Gathered in the table are 11 crystals that contain tin, together with their minimum direct gaps as calculated with VASP 6.6.1 using LAK. The crystal structures used here had previously been relaxed with r2SCAN. Unlike the other entries, the mean atomic mass is taken from the formula rather than from the calculations.

\begin{tabular}{lrrr}
\hline
crystal & structure & mean atomic mass (u) & minimum direct gap (eV) \\
\hline
SrAl2SnO6 & R32 & 35.6 & 1.44 \\
Zn4SiSnO8 & I-4 & 38.3 & 2.57 \\
Al2SnPbO6 & I-42m & 47.6 & 1.90 \\
Al2SnPbO6 & R32 & 47.6 & 1.44 \\
Ba3Ti2SnO9 & Cmm2 & 51.4 & 3.02 \\
ZnSnO2 & Pm & 54.0 & 0.96 \\
SnBiPS6 & R3 & 61.2 & 1.34 \\
Cu2HgSnS4 & I-42m & 71.8 & 0.19 \\
KSnI2Br & Amm2 & 98.3 & 0.78 \\
CsSnI2Br & P4/mmm & 117.1 & 0.55 \\
WSn2 & P6\_222 & 140.4 & 0.69 \\
\hline
\end{tabular}

Taken together, the entries show the mean atomic mass falling as the minimum direct gap grows in most cases, so that a larger minimum direct gap mostly goes with a lower mean atomic mass. One pair that goes against it is Ba3Ti2SnO9 and SrAl2SnO6. Although Ba3Ti2SnO9 has the larger minimum direct gap, 3.02 eV compared with 1.44 eV, its mean atomic mass of 51.4 u is higher than the 35.6 u of SrAl2SnO6. The 6 crystals that contain oxygen have a mean minimum direct gap of 1.89 eV, compared with 0.71 eV for the remainder.